Band gaps for a set of crystals that contain fluorine: calculated values

For 7 crystals that contain fluorine, the band gaps were calculated with LDA using VASP. The results are collected in the following table. Prior to these calculations, all structures were relaxed with PBEsol. The mean atomic mass requires no calculation of the crystal, as it is fixed by the chemical formula.

```json
[
  {"crystal": "AgAuF4", "structure": "I4/mcm", "band gap (eV)": 0.875, "mean atomic mass (u)": 63.5},
  {"crystal": "SrCdF4", "structure": "R-3m", "band gap (eV)": 3.960, "mean atomic mass (u)": 46.0},
  {"crystal": "KCrF3", "structure": "cubic perovskite", "band gap (eV)": 0.000, "mean atomic mass (u)": 29.6},
  {"crystal": "LiNb2AgN3F3", "structure": "C2", "band gap (eV)": 1.149, "mean atomic mass (u)": 40.0},
  {"crystal": "CaSnF6", "structure": "R-3", "band gap (eV)": 5.536, "mean atomic mass (u)": 34.1},
  {"crystal": "CsNbF6", "structure": "R-3", "band gap (eV)": 5.551, "mean atomic mass (u)": 42.5},
  {"crystal": "NbPF", "structure": "Cmmm", "band gap (eV)": 0.000, "mean atomic mass (u)": 47.6}
]
```

Sorting the crystals by mean atomic mass does not bring out any consistent trend in the band gap.